# Results for crystals of space group Imma: density, lattice parameter a and lattice parameter b

For 6 crystals of space group Imma, the density, lattice parameter a and lattice parameter b were calculated with LDA using GPAW 26.7.0, and the results are given below.

```
crystal,density (g/cm³),a (Å),b (Å)
MgZnCu,6.03,4.911,4.97
ScZnAlO4,4.66,5.777,5.97
ScAlMgO4,3.66,5.804,6.00
K2Li2SeS,2.65,6.064,6.08
AlPtPb,12.66,5.591,6.09
K2Li2TeS,2.91,6.300,6.41
```

The lattice parameter a generally runs against the density: a higher density mostly comes with a smaller lattice parameter a. The tendency does not hold for AlPtPb and MgZnCu. With 12.66 g/cm³ against 6.03 g/cm³, AlPtPb leads in density, while its lattice parameter a of 5.591 Å is larger than the 4.911 Å of MgZnCu. The highest density in the table belongs to AlPtPb (12.66 g/cm³), the lowest to K2Li2SeS (2.65 g/cm³). A mean density of 6.99 g/cm³ holds for the 3 crystals that contain aluminium, and a mean of 3.86 g/cm³ for all others.

Compared with measurement, LDA usually gives slightly smaller volumes and therefore slightly higher densities. The results say nothing about whether all of these crystals can be made, and some of them exist only on paper.